**Computed density of states near the Fermi level, maximum atomic spin moment and work function for films with (110) faces**

Below are density of states near the Fermi level, maximum atomic spin moment and work function for 17 films with (110) faces. All numbers come from our own PBE calculations in GPAW. The structures come from an earlier relaxation with PBEsol, a different method from the one used here.

```
crystal        crystal structure                     film  DOS within 0.2 eV of the Fermi level (states/eV per atom)  max. spin moment of an atom (μB)  work function (eV)
FeCo3(110)                  Pmmm                    8.0 Å                                                        1.1                               2.6               3.949
InFeCo2(110)             Heusler                    8.3 Å                                                        0.9                               2.7               4.361
Co5Ir2(110)                    –   9 Å, Ir at the surface                                                        1.3                               1.7               5.116
Fe2Ni3Ru(110)                  –  10 Å, Ru at the surface                                                        1.1                               2.5               4.825
MnBe2Co(110)             Heusler                    7.4 Å                                                        0.6                               2.9               4.840
Co(110)                      fcc                    3.7 Å                                                        1.5                               1.9               3.187
Ni(110)                        –   7 Å, Ni at the surface                                                        1.7                               0.8               4.465
AlFeCo2(110)             Heusler                    4.0 Å                                                        1.0                               2.6               4.270
NiPt(110)                      –   8 Å, Pt at the surface                                                        1.6                               0.8               5.263
Fe(110)                      bcc                    9.9 Å                                                        1.1                               2.4               4.884
Mn2AlAu(110)                Pmmm                    9.0 Å                                                        0.8                               3.4               4.553
FePt(110)                      –   8 Å, Fe at the surface                                                        1.1                               3.0               4.943
FeCoB(110)                  Fmmm                    5.3 Å                                                        0.9                               2.6               4.099
NbZn2Fe(110)              P4/mmm                    3.9 Å                                                        0.5                               2.4               4.138
MnRh2Re(110)                   –   8 Å, Re at the surface                                                        1.2                               2.8               5.084
CoPt(110)                 P4/mmm                    5.6 Å                                                        1.5                               2.0               5.125
FeCo2Ge(110)             Heusler                    8.0 Å                                                        0.6                               2.9               4.742
```

We see a general tendency for a larger maximum atomic spin moment to go with a lower density of states near the Fermi level. Compare FePt(110) with NbZn2Fe(110): the maximum atomic spin moment of FePt(110) is larger (3.0 μB against 2.4 μB), and still its density of states near the Fermi level is higher, at 1.1 states/eV per atom against 0.5 states/eV per atom. Averaged over the 3 crystals that contain nickel, the maximum atomic spin moment is 1.4 μB, against 2.6 μB for the rest.